**Table of Debye temperature, density and Poisson's ratio for crystals of space group Pmn2_1**

Calculations with MACE-MPA-0 in MACE gave the Debye temperature, density and Poisson's ratio of 11 crystals of space group Pmn2_1. The table shows the results. The column for mean atomic mass does not come from the calculations. It is taken from the formula.

| crystal | elastic Debye temperature (K) | mean atomic mass (u) | density (g/cm³) | Poisson's ratio |
|---|---|---|---|---|
| HfTaN | 355.4 | 124.5 | 14.330 | 0.31 |
| TiSiO4 | 924.5 | 23.3 | 4.158 | 0.25 |
| FeSeS | 521.6 | 55.6 | 6.240 | 0.22 |
| TaIrO4 | 398.9 | 72.9 | 10.389 | 0.34 |
| CoPtSiGe | 357.9 | 88.7 | 10.309 | 0.31 |
| PdPtGe2 | 257.4 | 111.7 | 11.151 | 0.35 |
| ZnBi2O6 | 322.1 | 64.4 | 7.569 | 0.28 |
| HfWO5 | 417.3 | 63.2 | 7.122 | 0.33 |
| GaInSb2 | 205.9 | 107.0 | 5.417 | 0.29 |
| Fe3NiAsP | 367.1 | 55.4 | 7.813 | 0.35 |
| TiNb2MnP2 | 495.7 | 58.4 | 6.872 | 0.29 |

There is a trend between the Poisson's ratio and the density. Crystals with a higher Poisson's ratio mostly show a higher density. An exception is Fe3NiAsP. Its Poisson's ratio of 0.35 is higher than the 0.31 of HfTaN. Its density of 7.813 g/cm³ is lower than the 14.330 g/cm³ of HfTaN.